## Results for point defects in crystals that contain palladium: density of states near the Fermi level and distance to the site's neighbours

We calculate density of states near the Fermi level and distance to the site's neighbours for 10 point defects in crystals that contain palladium with PBE+D3(BJ), using VASP, and list them below.

```
crystal      crystal structure                                                               defect  DOS within 0.4 eV of the Fermi level (states/eV per atom)  mean distance to neighbours (Å)
ZrPdWS6                     Cm                                           Cl-doped, cell of 27 atoms                                                       0.20                             2.56
Ta2PdS6                   C2/m                                           Sb-doped, cell of 27 atoms                                                       0.26                             2.94
PdPtTe2S2                   Pm                                           Br-doped, cell of 24 atoms                                                       0.34                             2.60
PdS2                      Pbca                                                               25% Au                                                       0.38                             2.45
PdPtSe4                   P2/m                                            I-doped, cell of 24 atoms                                                       0.39                             2.69
PdBi2                   I4/mmm  Sb-doped, −1.2% biaxial strain in the (001) plane, cell of 27 atoms                                                       0.39                             3.32
PdTeSe                    P3m1                                            S-doped, cell of 36 atoms                                                       0.47                             2.50
PdPtTe2                    R3m                                            S-doped, cell of 28 atoms                                                       0.48                             2.37
TiPd2Te4Se2               P3m1                                           Cl-doped, cell of 36 atoms                                                       0.54                             2.56
TiPd4Te6Se4               P3m1                                                              16.7% I                                                       0.56                             2.84
```

In this set, distances to the site's neighbours do not follow densities of states near the Fermi level in any clear way. Averaged over the 4 crystals that contain sulfur, the density of states near the Fermi level is 0.30 states/eV per atom. The others average 0.47 states/eV per atom. The density of states near the Fermi level is highest for TiPd4Te6Se4 with 16.7% I, at 0.56 states/eV per atom, and lowest for Cl-doped ZrPdWS6, at 0.20 states/eV per atom.